# Values of density and volume per atom for crystals that contain silicon

Values of density and volume per atom are given for 9 crystals that contain silicon. They were obtained from r2SCAN calculations run in VASP. The mean atomic mass is fixed by the formula and does not depend on the calculations.

| crystal | density (g/cm³) | mean atomic mass (u) | volume per atom (Å³) |
|---|---|---|---|
| Si4Ge3Sn (P-43m) | 4.102 | 56.12 | 22.719 |
| LuAuSi (P-6m2) | 11.620 | 133.34 | 19.055 |
| ScAgSi (P-62m) | 5.667 | 60.30 | 17.669 |
| Zr3V2MoSi3 (Amm2) | 6.126 | 61.75 | 16.739 |
| HfTiMo2Si4 (Pm) | 7.397 | 66.32 | 14.889 |
| VW2Si3 (Cm) | 9.940 | 83.81 | 14.001 |
| Ni6Pd2Si7Ge (Pm) | 6.746 | 52.14 | 12.834 |
| TaSiC2 (P-4m2) | 7.827 | 58.26 | 12.361 |
| TiSi2GeO8 (Pm) | 4.773 | 25.39 | 8.832 |

Extremes of density: maximum 11.620 g/cm³ (LuAuSi), minimum 4.102 g/cm³ (Si4Ge3Sn). Crystals with a higher mean atomic mass tend to have a higher density. Counter to this, ScAgSi combines a higher mean atomic mass than Ni6Pd2Si7Ge (60.30 u against 52.14 u) with a lower density (5.667 g/cm³ against 6.746 g/cm³). Although its atoms are heavier, ScAgSi is less dense than Ni6Pd2Si7Ge. The reason is the volume per atom, which is 17.669 Å³ for ScAgSi and 12.834 Å³ for Ni6Pd2Si7Ge. Averaged over the 3 crystals that contain germanium, the density is 5.207 g/cm³. The average over the others is 8.096 g/cm³.